**Calculated Debye temperature and estimated Vickers hardness for crystals that contain tin**

For 11 crystals that contain tin, the Debye temperature and estimated Vickers hardness were calculated with LDA using GPAW 26.7.0. The results are collected in the following table.

```json
[
  {"crystal": "SnC7", "structure": "P-43m", "elastic Debye temperature (K)": 1055, "estimated Vickers hardness (GPa)": 33.0},
  {"crystal": "Si3SnC4", "structure": "P-43m", "elastic Debye temperature (K)": 845, "estimated Vickers hardness (GPa)": 23.1},
  {"crystal": "SiSn3C4", "structure": "P-43m", "elastic Debye temperature (K)": 560, "estimated Vickers hardness (GPa)": 16.2},
  {"crystal": "SnC", "structure": "zinc blende", "elastic Debye temperature (K)": 482, "estimated Vickers hardness (GPa)": 14.0},
  {"crystal": "Si7Sn", "structure": "P-43m", "elastic Debye temperature (K)": 502, "estimated Vickers hardness (GPa)": 8.3},
  {"crystal": "Si2Ge3Sn", "structure": "I-4m2", "elastic Debye temperature (K)": 370, "estimated Vickers hardness (GPa)": 7.3},
  {"crystal": "Si3Sn", "structure": "R-3m", "elastic Debye temperature (K)": 415, "estimated Vickers hardness (GPa)": 7.1},
  {"crystal": "Si5Sn", "structure": "P3m1", "elastic Debye temperature (K)": 441, "estimated Vickers hardness (GPa)": 6.9},
  {"crystal": "Si5Sn3", "structure": "P-4m2", "elastic Debye temperature (K)": 363, "estimated Vickers hardness (GPa)": 6.5},
  {"crystal": "SiSn", "structure": "wurtzite", "elastic Debye temperature (K)": 327, "estimated Vickers hardness (GPa)": 6.1},
  {"crystal": "SiGeSn2", "structure": "Pmm2", "elastic Debye temperature (K)": 282, "estimated Vickers hardness (GPa)": 5.1}
]
```

Crystals with a higher estimated Vickers hardness tend to have a higher Debye temperature as well, although the relation is not strict. The trend does not hold for all pairs. The estimated Vickers hardness of Si2Ge3Sn is higher than that of Si5Sn (7.3 GPa against 6.9 GPa), but its Debye temperature is lower (370 K against 441 K). The highest estimated Vickers hardness in the table belongs to SnC7 (33.0 GPa), whereas the lowest estimated Vickers hardness is found for SiGeSn2 (5.1 GPa).